Each row gives the calculated density and lattice parameter a for one of 10 crystals with the hcp structure. The calculations used MS2, run in VASP 6.6.1.

| crystal | density (g/cm³) | a (Å) |
|---|---|---|
| Li | 0.6 | 3.028 |
| La | 6.4 | 3.738 |
| Co | 9.4 | 2.453 |
| Lu | 10.5 | 3.473 |
| Ru | 12.5 | 2.699 |
| Rh | 12.5 | 2.695 |
| Hf | 13.7 | 3.161 |
| Au | 19.3 | 2.855 |
| Pt | 21.6 | 2.713 |
| Ir | 22.8 | 2.713 |

At the two ends of the range in lattice parameter a stand La, with 3.738 Å, and Co, with 2.453 Å. The data give no clear trend of lattice parameter a with density.